## Calculated values of maximum atomic spin moments across crystals that contain strontium

What follows is a table of maximum atomic spin moments for 12 crystals that contain strontium, computed with SIESTA 5.4.2 at the WC level. The crystal structures used here had already been relaxed with PBE before these calculations were run. No calculation is needed for the mean atomic mass, which is obtained from the composition given by the formula.

| crystal | max. spin moment of an atom (μB) | mean atomic mass (u) |
|---|---|---|
| Sr2ZrVO6 (P4/mmm) | 0.9 | 41.34 |
| Sr2TiRuO6 (P4/mbm) | 1.0 | 42.02 |
| SrRu2PbO6 (I-42m) | 1.1 | 59.30 |
| BaSrRu2O6 (P4/mmm) | 1.2 | 52.31 |
| Sr2ZrRuO6 (C2/m) | 1.3 | 46.35 |
| SrCrCdBiSe6 (F-43m) | 2.5 | 93.48 |
| SrCaCrBiSe6 (F-43m) | 2.6 | 86.25 |
| SrCrPbBiSe6 (F-43m) | 2.6 | 102.96 |
| BaSrCrBiSe6 (F-43m) | 2.6 | 95.98 |
| Sr2ZrMnO6 (P4/mmm) | 2.7 | 41.74 |
| SrHfFe2O6 (R32) | 3.0 | 47.38 |
| SrMn2O4 (Fddd) | 3.6 | 37.36 |

The maximum atomic spin moment is largest for SrMn2O4, with 3.6 μB, and smallest for Sr2ZrVO6, with 0.9 μB. No clear trend connects the maximum atomic spin moment with the mean atomic mass here. The mean maximum atomic spin moment is 1.1 μB among the 4 crystals that contain ruthenium and 2.6 μB among the rest.